Table of formation energy, volume per atom and maximum zone-centre phonon frequency without LO shift for crystals of space group P-3m1

Using MACE 0.3.16 with MACE-MPA-0, the formation energy, volume per atom and maximum zone-centre phonon frequency without LO shift were calculated for 13 crystals of space group P-3m1. The table shows the results. Unlike the other columns, the mean atomic mass is not calculated but taken from the formula.

```
crystal,formation energy (eV/atom),volume per atom (Å³),mean atomic mass (u),"max. phonon at Γ, no LO shift (cm⁻¹)"
Ni2Ru3,0.5548,13.94,84.1,238
CuMo2,0.3679,14.92,85.1,216
NiMo2,0.2453,14.46,83.5,152
In3Ni2,-0.1681,18.27,92.4,191
AlInCu2Se4,-0.3563,24.84,73.1,328
ZrMo2N3,-0.6557,10.95,54.2,518
Hf5TaC4,-0.7033,14.81,112.1,607
ScBi3O6,-1.7650,16.68,76.8,561
YInCu2O4,-1.8804,15.25,49.4,672
Ti2NbO6,-2.7815,9.99,31.6,510
Zr2NbO6,-3.1172,11.12,41.3,549
LaSc2AlO6,-3.2195,13.27,35.2,626
BaSr2Zr3O9,-3.3605,15.00,48.7,780
```

For the maximum zone-centre phonon frequency without LO shift, the extremes are BaSr2Zr3O9 at 780 cm⁻¹ and NiMo2 at 152 cm⁻¹. On the whole, the maximum zone-centre phonon frequency without LO shift is lower where the formation energy is higher.

The tendency does not hold for Hf5TaC4 and Ti2NbO6: Hf5TaC4 has the higher formation energy, −0.7033 eV/atom against −2.7815 eV/atom, but a higher maximum zone-centre phonon frequency without LO shift, 607 cm⁻¹ against 510 cm⁻¹. Averaged over the 3 crystals that contain nickel, the maximum zone-centre phonon frequency without LO shift is 194 cm⁻¹, compared with 537 cm⁻¹ for the rest.